Results for crystals of space group P4/mmm: maximum zone-centre phonon frequency without LO shift, elastic constant C11 and elastic constant C33

Calculations with SevenNet-0 in SevenNet 0.13.0 give the maximum zone-centre phonon frequency without LO shift, elastic constant C11 and elastic constant C33 of 10 crystals of space group P4/mmm. The table collects the results.

\begin{tabular}{lrrr}
\hline
crystal & max. phonon at Γ, no LO shift (cm⁻¹) & C11 (GPa) & C33 (GPa) \\
\hline
CsYTi2O6 & 755.3 & 255.8 & 333.0 \\
AlRuBi2O6 & 664.0 & 231.4 & 297.1 \\
ZrHfCd2O6 & 818.4 & 212.4 & 286.1 \\
LiInO & 323.1 & 127.4 & 233.5 \\
Fe5CoCuPt & 289.2 & 187.6 & 214.5 \\
AgHgO & 413.7 & 58.6 & 199.9 \\
LaTiTeO2 & 343.9 & 231.0 & 194.6 \\
LaTiSeO2 & 334.1 & 262.7 & 193.2 \\
Cs2HgPbBr6 & 133.7 & 39.4 & 41.0 \\
SrCa6Sn & 161.7 & 24.2 & 29.9 \\
\hline
\end{tabular}

The maximum zone-centre phonon frequency without LO shift spans a range from 133.7 cm⁻¹ for Cs2HgPbBr6 to 818.4 cm⁻¹ for ZrHfCd2O6. A trend is visible. Crystals with a higher elastic constant C33 mostly show a higher maximum zone-centre phonon frequency without LO shift. LiInO is an exception. Its elastic constant C33 is higher than that of AgHgO (233.5 GPa against 199.9 GPa). Yet its maximum zone-centre phonon frequency without LO shift, 323.1 cm⁻¹, is lower than that of AgHgO, 413.7 cm⁻¹. We may divide the table into two groups. The 7 crystals that contain oxygen have a mean maximum zone-centre phonon frequency without LO shift of 521.8 cm⁻¹. The others have one of 194.9 cm⁻¹.